Calculated bulk modulus, volume per atom and transverse speed of sound for crystals of space group Pm-3m

Below are bulk modulus, volume per atom and transverse speed of sound of 20 crystals of space group Pm-3m. We calculated them with Quantum ESPRESSO 7.5 at the LDA level.

| crystal | bulk modulus (GPa) | volume per atom (Å³) | transverse speed of sound (km/s) |
|---|---|---|---|
| LaB6 | 188 | 9.867 | 5.4 |
| Mg3ZnO4 | 182 | 9.115 | 5.1 |
| Ti3CdC | 171 | 14.283 | 4.3 |
| Hf4C3N | 278 | 11.773 | 4.0 |
| Y4AsP3 | 95 | 21.878 | 3.6 |
| Y4As3P | 90 | 22.723 | 3.3 |
| Li4H3I | 28 | 14.853 | 3.1 |
| La4AsP3 | 80 | 26.622 | 2.9 |
| La4As3P | 77 | 27.489 | 2.7 |
| La4SbAs3 | 71 | 29.186 | 2.5 |
| Ba3CdO4 | 92 | 18.656 | 2.5 |
| La4PTe3 | 71 | 30.559 | 2.2 |
| Li4IBr3 | 31 | 20.298 | 2.2 |
| SrPb3S4 | 64 | 25.071 | 2.2 |
| ScPb3S4 | 71 | 23.089 | 2.0 |
| Sr3SnTe4 | 41 | 33.858 | 2.0 |
| Li4I3Br | 27 | 23.157 | 2.0 |
| SrSn3Te4 | 49 | 31.492 | 2.0 |
| Ba3PbSe4 | 47 | 32.669 | 2.0 |
| YPb3S4 | 71 | 23.863 | 1.8 |

Of all entries, Hf4C3N has the highest bulk modulus, 278 GPa. Li4I3Br has the lowest one, 27 GPa. The transverse speed of sound tends to follow the bulk modulus. Higher values of one mostly come with higher values of the other. The tendency does not hold for ScPb3S4 compared with Li4H3I. ScPb3S4 has the higher bulk modulus, 71 GPa against 28 GPa. Its transverse speed of sound of 2.0 km/s is still lower than the 3.1 km/s of Li4H3I. The 3 crystals that contain iodine have a mean bulk modulus of 29 GPa. The others average 102 GPa.